## Crystals that contain antimony, elastic constant C44 and Poisson's ratio

For 10 crystals that contain antimony I calculated the elastic constant C44 and Poisson's ratio with MACE-MPA-0+D3(BJ), running the calculations in MACE 0.3.16. The table lists the results.

```
crystal       structure  C44 (GPa)  Poisson's ratio
Hf2AlPt2Sb        I-42d         67           0.3324
Ba2GdSbO6         Fm-3m         61           0.2561
Ga4SbAsP2         P-42m         51           0.2790
GaSb        zinc blende         38           0.2967
GaAlSb2           P-4m2         36           0.3044
Al2GaInSb4        P-4m2         32           0.3150
CaMg2Sb2          P-3m1         31           0.2430
GaInSb2            P3m1         19           0.3070
Na3SbS4           I-43m          6           0.3614
BiSbI3Cl3            P3          3           0.2760
```

The Poisson's ratio and the elastic constant C44 do not follow each other in any clear way here. I find the highest Poisson's ratio for Na3SbS4 (0.3614) and the lowest Poisson's ratio for CaMg2Sb2 (0.2430).